Crystals of space group P2/m that contain sulfur and their lattice parameter c, formation energy and minimum direct gap

For 6 crystals of space group P2/m that contain sulfur, the lattice parameter c, formation energy and minimum direct gap were calculated with rev-vdW-DF2, using CP2K 2026.2. The results are given in the following table.

| crystal | c (Å) | formation energy (eV/atom) | minimum direct gap (eV) |
|---|---|---|---|
| TiPtSe2S2 | 5.9683 | -0.839 | 0.377 |
| HfPdS4 | 5.9493 | -1.023 | 0.524 |
| ZrPtSe2S2 | 6.0032 | -0.954 | 0.620 |
| HfPtSe2S2 | 6.0119 | -0.975 | 0.694 |
| SiSnSe2S2 | 6.2709 | -0.380 | 0.699 |
| ZrHf3S8 | 8.4939 | -1.808 | 0.945 |

Crystals with a larger lattice parameter c generally also had a larger minimum direct gap. This did not hold for TiPtSe2S2 and HfPdS4. The lattice parameter c of TiPtSe2S2, 5.9683 Å, exceeded that of HfPdS4, 5.9493 Å, but the minimum direct gap of TiPtSe2S2 was smaller, at 0.377 eV against 0.524 eV. These results did not settle which of the crystals could actually be made. Some of them were purely hypothetical.